We report the ionisation energy and electron affinity of 6 films that contain nitrogen, calculated at the PBEsol+D3(BJ) level with SIESTA 5.4.2. The crystal structures were relaxed beforehand with r2SCAN.

```
crystal           crystal structure    film  ionisation energy (eV)  electron affinity (eV)
AlIn2P2N(11-20)                P3m1   5.8 Å                    4.98                   4.354
Al3GaP2N2(11-20)               P3m1   8.7 Å                    5.01                   4.006
Si3As3N(0001)                P6_3/m   3.8 Å                    5.65                   3.496
Si2SnN4(010)                 P2_1/m   4.6 Å                    5.67                   5.613
MgGa2SiN4(100)                I-42m  11.4 Å                    5.77                   5.566
AlGa5N6(10-10)                 P31m  14.3 Å                    5.85                   3.709
```

In this set, the ionisation energy spans 4.98 eV (AlIn2P2N(11-20)) to 5.85 eV (AlGa5N6(10-10)). Here the ionisation energy and the electron affinity appear largely unrelated. On average, the ionisation energy is 5.70 eV for the 3 crystals that contain silicon and 5.28 eV for the others. Si3As3N(0001) and Si2SnN4(010) have nearly the same ionisation energy (5.65 eV and 5.67 eV) but clearly different electron affinities (3.496 eV and 5.613 eV).